## A table of crystals that contain magnesium with their elastic constant C12, Young's modulus and elastic constant C44

For 8 crystals that contain magnesium, the elastic constant C12, Young's modulus and elastic constant C44 were calculated with revPBE+D3, using SIESTA, and are collected in the table that follows.

| crystal | structure | C12 (GPa) | Young's modulus (GPa) | C44 (GPa) |
|---|---|---|---|---|
| MgSiN2 | I-42d | 84 | 252 | 168.4 |
| MgSiAs2 | I-42d | 41 | 68 | 45.1 |
| MgZn2Te2Se | P3m1 | 35 | 40 | 11.3 |
| MgBr2 | R-3m | 21 | 41 | 9.6 |
| MgHg2Te2Se | P3m1 | 43 | 26 | 8.7 |
| MgCl2 | R-3m | 18 | 38 | 8.6 |
| MgI2 | R-3m | 17 | 35 | 8.6 |
| MgCd2Te2Se | P3m1 | 35 | 28 | 8.5 |

In most cases, the crystals whose elastic constant C44 is higher are also those whose Young's modulus is higher. One exception is MgHg2Te2Se. Its elastic constant C44 of 8.7 GPa exceeds the 8.6 GPa of MgCl2, while its Young's modulus, at 26 GPa, is lower than that of MgCl2, at 38 GPa.

Along MgCl2 8.6 GPa, MgBr2 9.6 GPa, MgI2 8.6 GPa, where one element is replaced by the next one down its group, the elastic constant C44 follows no steady direction. The highest elastic constant C44 in the table belongs to MgSiN2 (168.4 GPa), the lowest to MgCd2Te2Se (8.5 GPa).